Below, 11 films with (010) faces are listed together with their band gap and electron affinity. All values were computed in GPAW with HSE06@PBE. All values refer to crystal structures that had been relaxed with PBEsol in an earlier step.

| crystal | crystal structure | film | band gap (eV) | electron affinity (eV) |
|---|---|---|---|---|
| SiO2(010) | Pna2_1 | 7.1 Å | 5.5 | 3.86 |
| Sr2CN2Cl2(010) | C2/m | 6.3 Å | 4.1 | 1.30 |
| ZnCl2(010) | Pna2_1 | 15.6 Å | 5.1 | 3.54 |
| Ge2TeS(010) | Cm | 9.9 Å | 1.0 | 3.96 |
| Ga3InN4(010) | Cm | 8.2 Å | 2.3 | 4.13 |
| ZrHfO4(010) | Pc | 10.1 Å | 5.3 | 2.97 |
| Al3Ga2As3P2(010) | Cm | 4.0 Å | 2.6 | 3.43 |
| ZnGeN2(010) | P2_1/c | 9.6 Å | 2.9 | 3.92 |
| Si2CN4(010) | P2_1/m | 4.1 Å | 2.0 | 4.41 |
| AlBN2(010) | Pmc2_1 | 5.0 Å | 3.1 | 2.91 |
| AlGa4InAs2P4(010) | Cm | 5.9 Å | 0.7 | 4.89 |

A larger electron affinity is, for most entries, accompanied by a smaller band gap. This does not apply to every pair. SiO2(010) has a larger electron affinity than AlBN2(010) (3.86 eV and 2.91 eV) and nevertheless a larger band gap (5.5 eV and 3.1 eV). SiO2(010) and ZnGeN2(010) have nearly the same electron affinity (3.86 eV and 3.92 eV) but clearly different band gaps (5.5 eV and 2.9 eV).